Calculated minimum direct gaps of crystals that contain arsenic

Calculations with HSEsol in VASP 6.6.1 give the minimum direct gaps of the 10 crystals that contain arsenic collected in the table. The crystal structures had been relaxed beforehand with another method, PBE. The mean atomic mass needs no calculation of this kind, since it follows from the formula alone.

```
crystal     structure  minimum direct gap (eV)  mean atomic mass (u)
AlGaIn2As4         Cm                      0.7                  78.3
Al2AsP            R3m                      2.9                  40.0
Al5SbAs3P        Imm2                      1.7                  51.2
VBi2AsO8          I-4                      3.7                  56.0
Ga3InAs4        P-43m                      0.6                  78.0
AlInAs2         P-4m2                      1.2                  72.9
Al3SbAsP           Cm                      1.5                  51.4
Al2SbAs           R3m                      1.0                  62.7
Al2InAs3         Imm2                      1.6                  65.6
Al4As3P          Amm2                      2.1                  45.5
```

By and large, the minimum direct gap falls as the mean atomic mass rises in this table, so that a higher mean atomic mass usually means a smaller minimum direct gap. An exception is VBi2AsO8: its mean atomic mass is higher than that of Al5SbAs3P (56.0 u against 51.2 u), yet its minimum direct gap is larger (3.7 eV against 1.7 eV). The largest minimum direct gap in the table belongs to VBi2AsO8, at 3.7 eV, and the smallest to Ga3InAs4, at 0.6 eV.